Calculated minimum direct gap, density and mean nearest-neighbour distance for crystals of space group P6_3mc

For 8 crystals of space group P6_3mc, the table reports the minimum direct gap, density and mean nearest-neighbour distance. These are calculated values: the unnamed code was used with r2SCAN throughout. Please keep in mind that the mean atomic mass follows from the formula alone and did not come out of the calculations.

| crystal | mean atomic mass (u) | minimum direct gap (eV) | density (g/cm³) | mean nearest-neighbour distance (Å) |
|---|---|---|---|---|
| Al2GaN3 | 28 | 3.76 | 4.3 | 1.90 |
| Ga2InN3 | 49 | 0.94 | 6.4 | 1.97 |
| Ga3InN4 | 48 | 1.53 | 6.4 | 1.98 |
| Y2AlN3 | 41 | 2.78 | 4.4 | 2.07 |
| ZnSe | 72 | 1.88 | 5.3 | 2.45 |
| Ga2InAs3 | 80 | 0.29 | 5.4 | 2.49 |
| ZnHgSe2 | 106 | 0.26 | 6.8 | 2.51 |
| La4MgS6O | 66 | 3.27 | 4.9 | 2.56 |

In most cases, a crystal whose density is higher has a minimum direct gap that is smaller, although there are exceptions. Compare Ga3InN4 with Ga2InAs3. Although Ga3InN4 has the higher density (6.4 g/cm³, against 5.4 g/cm³ for Ga2InAs3), its minimum direct gap of 1.53 eV is larger than the 0.29 eV of Ga2InAs3.